# Effective electron mass and lattice parameter a of crystals of the CdI2 type

The table lists the effective electron mass and lattice parameter a of 8 crystals of the CdI2 type, calculated with HSE06+D3 in VASP.

| crystal | electron mass (mₑ) | a (Å) |
|---|---|---|
| SiSe2 | 0.32 | 3.46 |
| SnS2 | 0.45 | 3.65 |
| HfS2 | 0.59 | 3.62 |
| HfSe2 | 0.46 | 3.74 |
| ZrS2 | 0.65 | 3.66 |
| PtS2 | 0.32 | 3.53 |
| SiS2 | 0.38 | 3.26 |
| NiO2 | 0.85 | 2.76 |

The largest lattice parameter a in the table belongs to HfSe2, at 3.74 Å, and the smallest to NiO2, at 2.76 Å. Within this table, the effective electron mass does not follow the lattice parameter a in any clear way.